The table below lists the calculated gap between filled and empty levels and substitution energy of 12 tin-doped crystals. All values were obtained with r2SCAN in VASP.

```
crystal    crystal structure                      defect  gap between filled and empty levels (eV)  substitution energy (eV)
SiC                   P6_3mc  Sn-doped, cell of 72 atoms                                       1.2                      8.67
ScAl2GaO6                 R3  Sn-doped, cell of 40 atoms                                       0.3                      6.42
YScAlInO6                 R3  Sn-doped, cell of 40 atoms                                       0.0                      5.88
AlGa2InO6                 R3  Sn-doped, cell of 40 atoms                                       0.0                      5.78
VMnCuO4                 Cmcm  Sn-doped, cell of 28 atoms                                       0.0                      4.53
CoSi                   P2_13  Sn-doped, cell of 32 atoms                                       0.0                      2.62
AlAgTe2                I-42d  Sn-doped, cell of 32 atoms                                       0.6                      2.28
ScInSi2O7                 C2  Sn-doped, cell of 44 atoms                                       0.5                      1.82
Al2SbAs                  R3m  Sn-doped, cell of 28 atoms                                       0.0                      1.42
Mg2GeO4               spinel  Sn-doped, cell of 56 atoms                                       3.8                      0.71
Mg2Ge           antifluorite  Sn-doped, cell of 48 atoms                                       0.4                      0.45
BaSi2                 P4_332  Sn-doped, cell of 48 atoms                                       0.2                      0.03
```

No clear connection between the gap between filled and empty levels and the substitution energy can be seen in these data.

The defects are neutral, and their energies refer to atoms exchanged with the pure elements.